Mean nearest-neighbour distance, density of states near the Fermi level and formation energy in a set of crystals of space group P3m1 that contain tellurium

The table lists 17 crystals of space group P3m1 that contain tellurium with their mean nearest-neighbour distance, density of states near the Fermi level and formation energy, calculated with rev-vdW-DF2 in VASP 6.6.1. The mean atomic mass needs no calculation beyond the formula itself. Some of the crystals here exist only on paper. Calculations of this type do not decide whether they can be made.

\begin{tabular}{lrrrr}
\hline
crystal & mean atomic mass (u) & mean nearest-neighbour distance (Å) & DOS within 0.2 eV of the Fermi level (states/eV per atom) & formation energy (eV/atom) \\
\hline
Ti2TeSeS2 & 61.1 & 2.51 & 0.50 & -1.083 \\
V2TeSeS2 & 62.1 & 2.43 & 0.54 & -0.761 \\
Hf2SnTeS5 & 84.8 & 2.60 & 0.15 & -1.164 \\
Sn2TeSe2S & 92.5 & 2.79 & 0.48 & -0.162 \\
Sn2TeSe3 & 100.3 & 2.84 & 0.52 & -0.139 \\
CdSiGe2Te5 & 102.6 & 2.88 & 0.60 & -0.039 \\
TiWTe3S & 107.8 & 2.66 & 0.43 & -0.466 \\
Hf2TeSe2S & 112.4 & 2.68 & 0.35 & -1.123 \\
AlAgSb2Te5 & 112.9 & 2.94 & 0.20 & -0.163 \\
TiTaTe3Se & 115.1 & 2.72 & 0.73 & -0.565 \\
ReMoTe2Se2 & 115.9 & 2.60 & 0.61 & -0.178 \\
NbPtTe2Se2 & 116.9 & 2.64 & 0.54 & -0.437 \\
NbPt2Te3Se3 & 122.5 & 2.64 & 0.50 & -0.408 \\
Ge2SnPbTe5 & 123.2 & 2.97 & 0.52 & -0.154 \\
Hf2PtTe2Se4 & 124.8 & 2.70 & 0.19 & -0.835 \\
Hg2SnTe2Se & 142.3 & 3.01 & 0.28 & -0.168 \\
HfWTe4 & 145.5 & 2.81 & 0.34 & -0.293 \\
\hline
\end{tabular}

Among these crystals, Hf2SnTeS5 has the lowest formation energy, -1.164 eV/atom, while that of CdSiGe2Te5 is highest, -0.039 eV/atom. Crystals with a higher formation energy mostly have a larger mean nearest-neighbour distance as well. For ReMoTe2Se2 and Hf2PtTe2Se4, the formation energy is -0.178 eV/atom and -0.835 eV/atom, and the mean nearest-neighbour distance is 2.60 Å and 2.70 Å. Here the crystal with the higher formation energy has the smaller mean nearest-neighbour distance, against the tendency.